Crystals that contain hydrogen compared by band gap, volume per atom and density

Below are PBE values of band gap, volume per atom and density for 15 crystals that contain hydrogen, obtained with GPAW.

| crystal | structure | band gap (eV) | volume per atom (Å³) | density (g/cm³) |
|---|---|---|---|---|
| NaHO | Cmcm | 2.9 | 11.3 | 1.96 |
| YHF2 | P4/mmm | 4.1 | 20.1 | 2.64 |
| SrCaMg2H8 | P-3m1 | 2.5 | 16.7 | 1.53 |
| K2PdH4 | I4/mmm | 2.7 | 18.9 | 2.37 |
| NaCuH2S2 | Pccm | 1.6 | 17.1 | 2.47 |
| Mg2FeH6 | Fm-3m | 1.9 | 7.3 | 2.80 |
| MoGeH2O6 | R-3 | 1.5 | 8.2 | 5.38 |
| Ca2FeH6 | Fm-3m | 1.4 | 9.6 | 2.72 |
| ZrMoH2O6 | R-3 | 1.5 | 9.2 | 5.12 |
| CsAlH4 | Cmc2_1 | 2.9 | 16.9 | 2.68 |
| LuH2 | fluorite | 0.0 | 10.5 | 9.31 |
| BiHF2 | P4/mmm | 0.0 | 22.4 | 4.60 |
| VMoH | Cm | 0.0 | 10.6 | 7.73 |
| BaMgFeH6 | F-43m | 1.5 | 10.9 | 3.78 |
| CaReH9 | P6_3/mmc | 3.2 | 8.3 | 4.29 |

Extremes of density: LuH2 at 9.31 g/cm³ and SrCaMg2H8 at 1.53 g/cm³. Where the density is higher, the band gap is usually smaller. CaReH9 and NaCuH2S2 run against this trend. The density of CaReH9 is higher (4.29 g/cm³ against 2.47 g/cm³), but its band gap is larger (3.2 eV against 1.6 eV). The mean density is 6.08 g/cm³ for the 3 crystals that contain molybdenum and 3.43 g/cm³ for all others.

As is usual for PBE, the calculated band gaps are likely smaller than measured values. Densities from PBE are usually slightly too low, since its volumes are slightly larger than measured. Some of these crystals exist only on paper, and calculations of this kind do not show whether all can be made.